# Poisson's ratio and lattice parameter a of crystals of space group I4_1/a

The table below lists the Poisson's ratio and lattice parameter a of 6 crystals of space group I4_1/a, as calculated with SevenNet-l3i5 in SevenNet 0.13.0.

| crystal | Poisson's ratio | a (Å) |
|---|---|---|
| AgReO4 | 0.425 | 5.6072 |
| NbAlO4 | 0.412 | 4.8076 |
| HfGeSe4 | 0.359 | 6.3937 |
| HfGeS4 | 0.351 | 5.9959 |
| NaReO4 | 0.315 | 5.4939 |
| KBrO4 | 0.286 | 5.6509 |

Within this set of crystals, the Poisson's ratio does not appear to depend on the lattice parameter a in any systematic way. HfGeSe4 stands at the upper end of the range, with a lattice parameter a of 6.3937 Å, and NbAlO4 at the lower end, with 4.8076 Å.